**Phosphorus-doped crystals: distance to the site's neighbours, substitution energy and change in volume per atom**

With the unnamed code, the distance to the site's neighbours, substitution energy and change in volume per atom were computed at the PBEsol level for 15 phosphorus-doped crystals, which are collected in the following table.

| crystal | crystal structure | defect | mean distance to neighbours (Å) | substitution energy (eV) | change in volume (%) |
|---|---|---|---|---|---|
| ZnO | rock salt | P-doped, cell of 54 atoms | 2.30 | 5.4 | 2.6 |
| SnO2 | Pa-3 | P-doped, cell of 24 atoms | 2.17 | 5.2 | 8.0 |
| TaN | WC type | P-doped, cell of 36 atoms | 2.33 | 3.1 | 2.7 |
| Th2SeN2 | I4/mmm | P-doped, cell of 25 atoms | 3.69 | 2.7 | -1.0 |
| SiC | wurtzite | P-doped, −0.75% biaxial strain in the (0001) plane, cell of 36 atoms | 1.82 | 2.2 | -0.3 |
| BeCd5Se3S3 | P3m1 | P-doped, cell of 48 atoms | 2.47 | 2.2 | -0.1 |
| ZnCd2Hg3Te3S3 | Cm | P-doped, cell of 36 atoms | 2.30 | 1.1 | -0.4 |
| WSi2 | P6_222 | P-doped, cell of 27 atoms | 2.61 | 1.1 | 0.1 |
| MnCdTe2 | Cm | P-doped, cell of 32 atoms | 2.39 | 0.9 | -3.0 |
| CoSbS | P2_13 | P-doped, cell of 48 atoms | 2.34 | 0.7 | -0.1 |
| Cu2GeSe2S | Cmc2_1 | P-doped, cell of 36 atoms | 2.26 | 0.3 | -0.3 |
| CdSnSb2 | R3m | P-doped, cell of 28 atoms | 2.65 | 0.3 | -2.0 |
| In2SbAs | I-42d | P-doped, cell of 32 atoms | 2.58 | 0.0 | -0.7 |
| Ga5SbAs4 | Cm | P-doped, cell of 30 atoms | 2.38 | -0.1 | -0.8 |
| LuAsO4 | I4_1/amd | P-doped, cell of 48 atoms | 1.55 | -3.9 | -1.1 |

At the upper end of the range of substitution energy lies P-doped ZnO with 5.4 eV. At the lower end lies P-doped LuAsO4 with -3.9 eV. In general, a higher substitution energy goes with a larger change in volume per atom in this table, although the relation does not hold for every pair.

One deviation is found for P-doped Th2SeN2 and P-doped CoSbS. The substitution energy is 2.7 eV for P-doped Th2SeN2 and 0.7 eV for P-doped CoSbS, while the change in volume per atom is -1.0 % and -0.1 %, so the change in volume per atom of P-doped Th2SeN2 is smaller despite its higher substitution energy. A further exception is found for P-doped MnCdTe2 and P-doped In2SbAs: the substitution energy of P-doped MnCdTe2 is higher (0.9 eV against 0.0 eV), yet its change in volume per atom is smaller (-3.0 % against -0.7 %). A mean substitution energy of -1.3 eV is obtained for the 3 crystals that contain arsenic, compared with 2.1 eV for the others. Neutral defects are considered, with energies referenced to the pure elements for the atoms exchanged.